## Computed mean nearest-neighbour distance, density and degree of spin polarisation near the Fermi level for crystals that contain iridium

Here are the mean nearest-neighbour distance, density and degree of spin polarisation near the Fermi level of 6 crystals that contain iridium. None of these values is taken from experiment: each comes from my own PBE calculation in CP2K 2026.2.

| crystal | structure | mean nearest-neighbour distance (Å) | density (g/cm³) | degree of spin polarisation (%) |
|---|---|---|---|---|
| TiIrO3 | R3c | 2.00 | 8.745 | 77.7 |
| Ba2CaIrO6 | Fm-3m | 2.19 | 6.587 | 27.1 |
| Ba2SrIrO6 | Fm-3m | 2.21 | 6.617 | 27.0 |
| Sr2IrS2O2 | I4/mmm | 2.38 | 6.032 | 39.5 |
| MnIrSb | half-Heusler | 2.66 | 10.521 | 26.7 |
| AuIr | WC type | 2.79 | 20.066 | 11.6 |

In this table TiIrO3 has the highest degree of spin polarisation near the Fermi level, 77.7 %, and AuIr the lowest, 11.6 %. In most cases, the crystal with the higher degree of spin polarisation near the Fermi level has the smaller mean nearest-neighbour distance. The tendency does not hold for Sr2IrS2O2 and Ba2CaIrO6: although the degree of spin polarisation near the Fermi level of Sr2IrS2O2 (39.5 %) is higher than that of Ba2CaIrO6 (27.1 %), the mean nearest-neighbour distance of Sr2IrS2O2 (2.38 Å) is larger than that of Ba2CaIrO6 (2.19 Å). For Ba2CaIrO6 the degree of spin polarisation near the Fermi level is 27.1 %, for MnIrSb it is 26.7 %, nearly the same value. The mean nearest-neighbour distance, in contrast, is 2.19 Å for Ba2CaIrO6 and 2.66 Å for MnIrSb.

I keep in mind that PBE usually overestimates volumes slightly, so the densities are slightly too low.